Computed band gaps for crystals that contain germanium

For 12 crystals that contain germanium, the table gives the band gaps as obtained from PBEsol calculations carried out with GPAW 26.7.0. The crystal structures used here had been relaxed beforehand with r2SCAN+rVV10. Unlike the other columns, the mean atomic mass needs no calculation. It is fixed by the formula alone.

\begin{tabular}{lrr}
\hline
crystal & mean atomic mass (u) & band gap (eV) \\
\hline
Ge3PbS4 (Pm) & 69.2 & 0.78 \\
GeSnSe2 (P2\_1/c) & 87.3 & 0.72 \\
GeSnSe2 (P2\_1/m) & 87.3 & 0.54 \\
Si3Ge2Sn3C4 (P3m1) & 52.8 & 0.00 \\
Ge2Bi2Te5 (P-3m1) & 133.5 & 0.62 \\
GeSnSe2 (Pmn2\_1) & 87.3 & 0.48 \\
Ge2SeS (P1) & 64.1 & 0.90 \\
GeSn3C2 (P3m1) & 75.5 & 0.00 \\
Ge2SeS (Pm) & 64.1 & 0.91 \\
InGe2SbTe5 (P3m1) & 113.3 & 0.00 \\
GeSnO2 (P4mm) & 55.8 & 0.51 \\
Ge2SeS (Pmn2\_1) & 64.1 & 0.94 \\
\hline
\end{tabular}

For these crystals, the mean atomic mass and the band gap appear to be unrelated. Averaged over the 4 crystals that contain sulfur, the band gap is 0.88 eV. For the remaining crystals the mean is 0.36 eV. Compared with measurements, PBEsol usually underestimates band gaps.